The table below lists the maximum atomic spin moment and density of states near the Fermi level of 9 point defects in crystals that contain nickel. All values were calculated with LDA in Quantum ESPRESSO. Structural relaxation preceded these calculations and was performed with PBEsol.

```
crystal,crystal structure,defect,max. spin moment of an atom (μB),DOS within 0.4 eV of the Fermi level (states/eV per atom)
CoNi3PdPt3,P-4m2,16.7% Cu,1.918,1.3
CoNiPd,P3m1,25% Ag,1.862,1.2
Ni2Pt,P-3m1,25% Al,0.701,1.2
FeCo2Ni,P4/mmm,25% Cu,2.524,1.1
LaNi5,P6/mmm,10% Zn,0.001,1.0
TaNi5,F-43m,"Fe-doped, cell of 24 atoms",2.542,0.9
Ni4CuAuSn2,R-3m,25% Fe,1.989,0.8
Al5Ni2Ru3,P2/m,16.7% Mn,2.171,0.4
Al5Co2NiCu2,P4mm,20% Si,0.370,0.4
```

The density of states near the Fermi level does not follow the maximum atomic spin moment in any recognizable way across the crystals listed. The values of the maximum atomic spin moment span the interval between 0.001 μB, found for LaNi5 with 10% Zn, and 2.542 μB, found for Fe-doped TaNi5.